In this example we computed the distance to the site's neighbours and change in volume per atom of 11 point defects in crystals that contain sulfur. Every calculation used PBEsol and was run in VASP 6.6.1.

| crystal | crystal structure | defect | mean distance to neighbours (Å) | change in volume (%) |
|---|---|---|---|---|
| LaSO | Cmce | 25% N | 1.67 | -4.541 |
| NbSnS2 | P6_3/mmc | 6.25% O | 2.08 | -0.760 |
| CdHg5SeS5 | P3m1 | N-doped, cell of 36 atoms | 2.20 | -2.414 |
| Zn5SeS4 | R3m | 8.33% P | 2.29 | 0.057 |
| ZnHgS2 | P3m1 | 11.1% Ga | 2.30 | -0.555 |
| ZnS | P6_3mc | Ti-doped, cell of 36 atoms | 2.39 | 0.919 |
| Ag3SBr | R3 | As-doped, cell of 35 atoms | 2.57 | 0.308 |
| MgZnHg2S4 | Pmm2 | 25% As | 2.62 | 1.736 |
| ZnCu2SnSe3S | Cm | Br-doped, cell of 32 atoms | 2.69 | 1.514 |
| NaS | P-62m | 16.7% Cl | 2.75 | 1.319 |
| Sr2SnS4 | Ama2 | 12.5% Cl | 2.93 | 2.692 |

The change in volume per atom was largest for Sr2SnS4 with 12.5% Cl at 2.692 % and smallest for LaSO with 25% N at -4.541 %. Next we compared the change in volume per atom with the distance to the site's neighbours. Crystals with a larger change in volume per atom mostly had a larger distance to the site's neighbours as well, though not in every case. Not all crystals followed this. Compared with NaS with 16.7% Cl, MgZnHg2S4 with 25% As had a larger change in volume per atom, 1.736 % against 1.319 %, and still a smaller distance to the site's neighbours, 2.62 Å against 2.75 Å.